The table lists the minimum direct gap, density and mean nearest-neighbour distance of 16 crystals that contain cadmium, calculated with PBE+D4 in VASP. The mean atomic mass is not a calculated result but follows directly from the formula.

| crystal | minimum direct gap (eV) | mean atomic mass (u) | density (g/cm³) | mean nearest-neighbour distance (Å) |
|---|---|---|---|---|
| MgCdS2 (P3m1) | 2.015 | 50 | 3.51 | 2.4649 |
| MgCdS2 (R3m) | 1.954 | 50 | 3.52 | 2.4609 |
| CaCdBr4 (P2/m) | 2.996 | 79 | 4.28 | 2.8270 |
| Cd2BrCl3 (P3m1) | 2.864 | 69 | 4.36 | 2.6841 |
| RbCdF3 (cubic perovskite) | 4.475 | 51 | 4.71 | 2.4249 |
| Zn2Cd2SeS3 (P3m1) | 1.164 | 66 | 4.77 | 2.4315 |
| CsCdF3 (cubic perovskite) | 4.245 | 60 | 5.39 | 2.4549 |
| ZnCdSe2 (P3m1) | 0.702 | 84 | 5.44 | 2.5067 |
| ZnCdSe2 (R3m) | 0.683 | 84 | 5.44 | 2.5041 |
| ZnCdSe2 (P-4m2) | 0.795 | 84 | 5.45 | 2.5133 |
| CdSe (zinc blende) | 0.566 | 96 | 5.53 | 2.6522 |
| Cd2TeSe (P-4m2) | 0.489 | 108 | 5.68 | 2.7063 |
| Zn3CdTe4 (P3m1) | 0.918 | 102 | 5.71 | 2.6609 |
| CdTe (zinc blende) | 0.721 | 120 | 5.76 | 2.8219 |
| Cd3SeS2 (C2) | 0.669 | 80 | 6.04 | 2.5610 |
| CdHgS2 (P3m1) | 0.246 | 94 | 6.12 | 2.5475 |

The mean nearest-neighbour distance ranges from 2.4249 Å for RbCdF3 to 2.8270 Å for CaCdBr4. In general, a higher mean atomic mass goes with a larger mean nearest-neighbour distance in this table. Compare CdSe and CaCdBr4: the mean atomic mass is 96 u for CdSe and 79 u for CaCdBr4, so CdSe has the higher mean atomic mass. Its mean nearest-neighbour distance is nevertheless smaller, at 2.6522 Å against 2.8270 Å. A further case concerns ZnCdSe2 (P3m1) and Cd2BrCl3. Here ZnCdSe2 (P3m1) has the higher mean atomic mass, 84 u against 69 u for Cd2BrCl3, and its mean nearest-neighbour distance (2.5067 Å) is still smaller than that of Cd2BrCl3 (2.6841 Å).